CP2K calculations with PBE provided the band gap, density of states near the Fermi level and mean nearest-neighbour distance of the 8 crystals that contain oxygen in the table.

| crystal | band gap (eV) | DOS within 0.2 eV of the Fermi level (states/eV per atom) | mean nearest-neighbour distance (Å) |
|---|---|---|---|
| Sc2AlRuO6 (R3) | 0.000 | 0.5 | 1.9744 |
| CsGaRe2O6 (P4/mmm) | 0.000 | 0.6 | 2.0036 |
| CaIrO3 (I4/mcm) | 0.000 | 0.5 | 2.0713 |
| TiTaPb2O6 (Pmm2) | 0.000 | 0.3 | 2.1468 |
| TiNbPb2O6 (P4/mmm) | 0.000 | 0.2 | 2.1644 |
| Ba2VSnO6 (P4/mmm) | 0.000 | 0.3 | 2.1864 |
| TiPbTeO2 (I4mm) | 0.000 | 0.3 | 2.3462 |
| BaBiO3 (Fm-3m) | 0.000 | 0.1 | 2.3808 |

Where the mean nearest-neighbour distance is larger, the density of states near the Fermi level is mostly lower. Although TiPbTeO2 has a larger mean nearest-neighbour distance than TiNbPb2O6 (2.3462 Å and 2.1644 Å), its density of states near the Fermi level of 0.3 states/eV per atom is higher than the 0.2 states/eV per atom of TiNbPb2O6. BaBiO3 has the largest mean nearest-neighbour distance in the table, 2.3808 Å. The smallest value, 1.9744 Å, belongs to Sc2AlRuO6.